The following table covers 12 crystals of two elements. The density and volume per atom given there were calculated in VASP with TM. The mean atomic mass in the table is not a result of the calculations. It follows directly from the formula.

```
crystal    structure  density (g/cm³)  mean atomic mass (u)  volume per atom (Å³)
CdS      zinc blende             4.76                 72.23                 25.19
MgS      zinc blende             2.09                 28.18                 22.36
PtSn       NiAs type            13.06                156.90                 19.95
TaPt3     Cu3Au type            20.55                191.55                 15.48
PtIr            R-3m            22.10                193.65                 14.55
TaRh3     Cu3Au type            14.09                122.42                 14.43
CaO        rock salt             3.34                 28.04                 13.93
FeSi2       fluorite             4.91                 37.34                 12.63
HfO2          rutile             9.35                 70.16                 12.47
NbCo2    cubic Laves             9.46                 70.26                 12.34
Cr2Al         I4/mmm             5.94                 43.66                 12.20
ReB3            R-3m            10.11                 54.66                  8.98
```

The highest density belongs to PtIr (22.10 g/cm³), and the lowest density to MgS (2.09 g/cm³). Crystals with a higher mean atomic mass tend, on the whole, to have a higher density as well. An exception can be seen in CdS, whose mean atomic mass (72.23 u) is higher than that of ReB3 (54.66 u), while its density (4.76 g/cm³) is lower than that of ReB3 (10.11 g/cm³). One might expect CdS to be denser than ReB3, since its atoms are heavier. They are, however, spread over more room (25.19 Å³ per atom against 8.98 Å³), and this accounts for its lower density. The 3 crystals that contain platinum have a mean density of 18.57 g/cm³, the others one of 7.12 g/cm³.